Maximum shift of a host atom, density of states near the Fermi level and outward shift of the neighbours for a set of point defects in crystals that contain tantalum

For 16 point defects in crystals that contain tantalum, the maximum shift of a host atom, density of states near the Fermi level and outward shift of the neighbours below were computed with r2SCAN using the unnamed code.

| crystal | crystal structure | defect | max. shift of a host atom (Å) | DOS within 0.4 eV of the Fermi level (states/eV per atom) | mean outward shift of neighbours (Å) |
|---|---|---|---|---|---|
| TaC | rock salt | C vacancy, cell of 31 atoms | 0.0 | 0.30 | 0.02 |
| TaNi5 | F-43m | Ni vacancy (16-fold site), cell of 23 atoms | 0.0 | 0.82 | 0.00 |
| Ta3CN2 | R32 | C vacancy, cell of 23 atoms | 0.0 | 0.34 | 0.02 |
| Hf2Ta3NbC6 | Pm | Hf-on-Ta antisite (site 3 of 3), cell of 24 atoms | 0.0 | 0.25 | 0.03 |
| TaCo4Ir | F-43m | Ir vacancy, cell of 23 atoms | 0.0 | 0.94 | 0.00 |
| Ta8W | I4/mmm | W-on-Ta antisite (14-fold site), cell of 27 atoms | 0.0 | 1.13 | -0.01 |
| Ta2Mo2AsP3 | Cm | As-on-P antisite (site 3 of 3), cell of 24 atoms | 0.1 | 0.34 | 0.05 |
| Ta2W2CN3 | Cmm2 | N vacancy (next to 4 Ta and 2 W), cell of 31 atoms | 0.1 | 0.27 | 0.00 |
| ZrTa2Nb3N6 | Cm | Zr-on-Ta antisite (site 1 of 2), cell of 36 atoms | 0.1 | 0.29 | 0.06 |
| ZrTa3C4 | P2_1/m | C vacancy (next to 5 Ta and 1 Zr), cell of 31 atoms | 0.1 | 0.30 | 0.06 |
| Ta3V3B4 | P2/m | Ta vacancy (12-fold site), cell of 29 atoms | 0.1 | 0.42 | -0.02 |
| ZrTaC2 | R-3m | Zr vacancy, cell of 27 atoms | 0.1 | 0.20 | 0.06 |
| Ta3Nb2C5 | R-3m | Nb vacancy, cell of 39 atoms | 0.1 | 0.29 | 0.04 |
| Ta2BP | R-3m | Ta vacancy, cell of 27 atoms | 0.1 | 0.35 | 0.03 |
| Ta2SiGe | Pmm2 | Ge vacancy, cell of 31 atoms | 0.2 | 0.42 | -0.05 |
| Ti3TaSi3Ge | Pmm2 | Ta-on-Ge antisite, cell of 32 atoms | 0.2 | 0.60 | -0.03 |

In most pairs of crystals, the one with the higher density of states near the Fermi level has the smaller outward shift of the neighbours. Compare the As-on-P antisite in Ta2Mo2AsP3 and the N vacancy in Ta2W2CN3: the density of states near the Fermi level is 0.34 states/eV per atom against 0.27 states/eV per atom, so higher for the As-on-P antisite in Ta2Mo2AsP3, but the outward shift of the neighbours of the As-on-P antisite in Ta2Mo2AsP3, 0.05 Å, is larger than the 0.00 Å of the N vacancy in Ta2W2CN3. Of all entries, the W-on-Ta antisite in Ta8W has the highest density of states near the Fermi level, at 1.13 states/eV per atom, while the Zr vacancy in ZrTaC2 has the lowest, at 0.20 states/eV per atom.